### Results for crystals of space group Pm-3m: volume per atom and density

For 9 crystals of space group Pm-3m, the table reports the volume per atom and density as calculated with LAK in VASP. The mean atomic mass does not come from the calculations. It follows from the formula.

```
crystal,mean atomic mass (u),volume per atom (Å³),density (g/cm³)
Al4P3N,26.86,14.3,3.13
Cs12BiSb3,135.57,51.3,4.39
Ca3BiN,68.64,24.0,4.76
Sr3BiN,97.17,29.5,5.47
Sc3TlC,70.25,19.3,6.06
ScIn3N4,55.68,12.7,7.27
TaNb3C4,63.46,11.4,9.21
Al8Pt3Ru5,81.65,13.7,9.87
Al8Pt7Ru,105.16,14.4,12.10
```

At 51.3 Å³, the volume per atom of Cs12BiSb3 is the largest in the table. The smallest volume per atom belongs to TaNb3C4, with 11.4 Å³. The volume per atom and the mean atomic mass mostly rise together: a larger volume per atom usually comes with a higher mean atomic mass. Compared with TaNb3C4, Al4P3N has a larger volume per atom (14.3 Å³ against 11.4 Å³) and still a mean atomic mass that is lower (26.86 u against 63.46 u).